## Crystals that contain titanium, calculated volume per atom, density and density of states near the Fermi level

For 11 crystals that contain titanium, the volume per atom, density and density of states near the Fermi level were calculated with PBEsol using CP2K. The results are given below. Unlike the other columns, the mean atomic mass follows directly from the formula.

| crystal | structure | volume per atom (Å³) | density (g/cm³) | DOS within 0.2 eV of the Fermi level (states/eV per atom) | mean atomic mass (u) |
|---|---|---|---|---|---|
| TiTa | Cmmm | 17.111 | 11.102 | 1.7 | 114.4 |
| TiTaMo2 | Heusler | 15.908 | 10.979 | 1.1 | 105.2 |
| TiTaW2 | P4mm | 16.191 | 15.294 | 1.1 | 149.1 |
| TiTaMo2 | P4mm | 16.074 | 10.866 | 1.0 | 105.2 |
| TiBi | NiAs type | 23.843 | 8.944 | 0.9 | 128.4 |
| Ti3PbB | Pm-3m | 16.285 | 7.375 | 0.7 | 72.3 |
| TiAlPt4 | F-43m | 16.361 | 14.466 | 0.7 | 142.5 |
| ZrHfTiRuN4 | P2/m | 10.502 | 9.382 | 0.7 | 59.3 |
| Ti3TaSi4 | Pmmm | 14.646 | 6.192 | 0.6 | 54.6 |
| ZrTiW2Si4 | Pmm2 | 15.470 | 8.307 | 0.4 | 77.4 |
| TiNbN2 | R-3m | 10.003 | 7.005 | 0.4 | 42.2 |

TiBi shows the largest volume per atom, 23.843 Å³, while TiNbN2 shows the smallest volume per atom, 10.003 Å³. As a rule, though with exceptions, the crystals with a higher mean atomic mass also have a larger volume per atom. The tendency does not hold for TiTaW2 and TiTa. The mean atomic mass of TiTaW2 is higher, 149.1 u against 114.4 u, but its volume per atom, 16.191 Å³, is smaller than that of TiTa, 17.111 Å³. TiTaMo2 (Heusler) and Ti3PbB form a further exception: TiTaMo2 (Heusler) has the higher mean atomic mass (105.2 u against 72.3 u), yet its volume per atom is smaller than that of Ti3PbB (15.908 Å³ against 16.285 Å³).